These 7 crystals that contain indium are listed with their density and mean nearest-neighbour distance, which we calculated with vdW-DF3-opt1 in Quantum ESPRESSO. No calculation is needed for the mean atomic mass, since the formula fixes it.

| crystal | structure | mean atomic mass (u) | density (g/cm³) | mean nearest-neighbour distance (Å) |
|---|---|---|---|---|
| InAg5 | P-62m | 109.03 | 10.285 | 2.9104 |
| InCu5 | P-62m | 72.09 | 9.317 | 2.5701 |
| InNiSn | I4/mmm | 97.41 | 8.415 | 2.6955 |
| Al2InNi3 | P-3m1 | 57.48 | 7.378 | 2.4655 |
| InN | wurtzite | 64.41 | 6.878 | 2.1597 |
| GaInAsN | Pmc2_1 | 68.37 | 6.057 | 2.1486 |
| InB2SbP2 | P3m1 | 53.36 | 4.866 | 2.1654 |

The largest mean nearest-neighbour distance belongs to InAg5, at 2.9104 Å, and the smallest mean nearest-neighbour distance to GaInAsN, at 2.1486 Å. As the density goes up, the mean nearest-neighbour distance mostly goes up with it. InCu5 breaks this: its density is higher than that of InNiSn, 9.317 g/cm³ against 8.415 g/cm³, yet its mean nearest-neighbour distance is smaller, 2.5701 Å against 2.6955 Å.